Calculation setup: PBE, code VASP. The table gives density of states near the Fermi level and work function for 7 films with (11-20) faces that contain silicon.

| crystal | crystal structure | film | DOS within 0.2 eV of the Fermi level (states/eV per atom) | work function (eV) |
|---|---|---|---|---|
| CaAlSi(11-20) | – | 10 Å, Ca at the surface | 0.46 | 4.09 |
| MoSiC2(11-20) | P3m1 | 9.4 Å | 0.40 | 4.51 |
| CoNiSi2As2(11-20) | R3m | 8.2 Å | 0.42 | 4.60 |
| CoIrSi4(11-20) | R-3m | 3.9 Å | 0.47 | 4.84 |
| CoPtSi4(11-20) | R-3m | 5.8 Å | 0.48 | 4.87 |
| Ni2PtSi6(11-20) | P-3m1 | 5.9 Å | 0.52 | 4.92 |
| Si3C(11-20) | P3m1 | 5.1 Å | 0.48 | 5.15 |

Of all entries, Si3C(11-20) has the largest work function, at 5.15 eV. CaAlSi(11-20) has the smallest, at 4.09 eV. There is a positive tendency between work function and density of states near the Fermi level. Where the work function is larger, the density of states near the Fermi level is mostly higher too. The tendency breaks for MoSiC2(11-20) and CaAlSi(11-20). Although the work function of MoSiC2(11-20) (4.51 eV) is larger than that of CaAlSi(11-20) (4.09 eV), the density of states near the Fermi level of MoSiC2(11-20) (0.40 states/eV per atom) is lower than that of CaAlSi(11-20) (0.46 states/eV per atom).